The maximum shift of a host atom, gap between filled and empty levels, maximum atomic spin moment and defect formation energy shown here were calculated for 9 point defects in crystals that contain oxygen with VASP at the r2SCAN level.

| crystal | crystal structure | defect | max. shift of a host atom (Å) | gap between filled and empty levels (eV) | max. spin moment of an atom (μB) | defect formation energy (eV) |
|---|---|---|---|---|---|---|
| MgAl4CdO8 | F-43m | Mg-on-Al antisite, cell of 28 atoms | 0.16 | 0.0 | 0.2 | 3.4 |
| Mg5ZnO6 | P31m | Mg vacancy (site 2 of 2), cell of 35 atoms | 0.27 | 0.0 | 0.3 | 9.1 |
| NaLiTa2O6 | R3 | Na vacancy, cell of 39 atoms | 0.29 | 0.0 | 0.1 | 5.7 |
| ScAlO3 | R32 | Al vacancy, cell of 39 atoms | 0.34 | 0.2 | 0.6 | 12.6 |
| ScZnInO4 | R3m | In vacancy, cell of 27 atoms | 0.38 | 0.0 | 0.5 | 9.3 |
| BiVO4 | I4_1/a | V interstitial, cell of 25 atoms | 0.40 | 0.2 | 1.4 | -0.2 |
| YVO4 | I4_1/amd | H interstitial, cell of 37 atoms | 0.43 | 0.4 | 0.9 | 0.8 |
| Zr2HfTiO8 | I-4 | Zr vacancy (4-fold site), cell of 23 atoms | 0.48 | 0.5 | 0.6 | 17.3 |
| ZrTi2Pb3O9 | Pmm2 | Zr-on-Pb antisite (site 1 of 2), cell of 30 atoms | 0.72 | 0.1 | 0.4 | -2.4 |

Crystals with larger gaps between filled and empty levels mostly have larger maximum shifts of a host atom as well. The H interstitial in YVO4 and the Zr-on-Pb antisite in ZrTi2Pb3O9 go against this. The H interstitial in YVO4 has the larger gap between filled and empty levels (0.4 eV against 0.1 eV), yet its maximum shift of a host atom, 0.43 Å, is smaller than that of the Zr-on-Pb antisite in ZrTi2Pb3O9, 0.72 Å. The largest maximum shift of a host atom belongs to the Zr-on-Pb antisite in ZrTi2Pb3O9 with 0.72 Å, the smallest maximum shift of a host atom to the Mg-on-Al antisite in MgAl4CdO8 with 0.16 Å. The energies refer to neutral defects and to atoms taken from or returned to the pure elements.